For 9 crystals of four elements, the maximum zone-centre phonon frequency without LO shift and mean nearest-neighbour distance were calculated with HSEsol, using the unnamed code. The results are given in the following table.

```
crystal,structure,"max. phonon at Γ, no LO shift (cm⁻¹)",mean nearest-neighbour distance (Å)
NaGa2AgTe4,I-4,214.02,2.6748
LiAl2AgTe4,I-4,337.53,2.6430
LiAl2AgSe4,I-4,376.29,2.4319
LiGaSeS,I2_12_12_1,374.51,2.3418
LiAl2AgS4,I-4,450.55,2.3051
Ba2ScRuO6,Fm-3m,803.95,2.1319
Sr2ScRuO6,Fm-3m,872.93,2.0996
Ca2ScRuO6,Fm-3m,916.25,2.0791
CuBC4N4,P-43m,2378.92,1.2684
```

The maximum zone-centre phonon frequency without LO shift ranges from 214.02 cm⁻¹ for NaGa2AgTe4 to 2378.92 cm⁻¹ for CuBC4N4. The data indicate that a lower maximum zone-centre phonon frequency without LO shift is usually found alongside a larger mean nearest-neighbour distance. LiAl2AgSe4 and LiGaSeS do not follow the tendency. The mean nearest-neighbour distance is 2.4319 Å for LiAl2AgSe4 and 2.3418 Å for LiGaSeS, so larger for LiAl2AgSe4, while the maximum zone-centre phonon frequency without LO shift of LiAl2AgSe4 (376.29 cm⁻¹) is higher than that of LiGaSeS (374.51 cm⁻¹).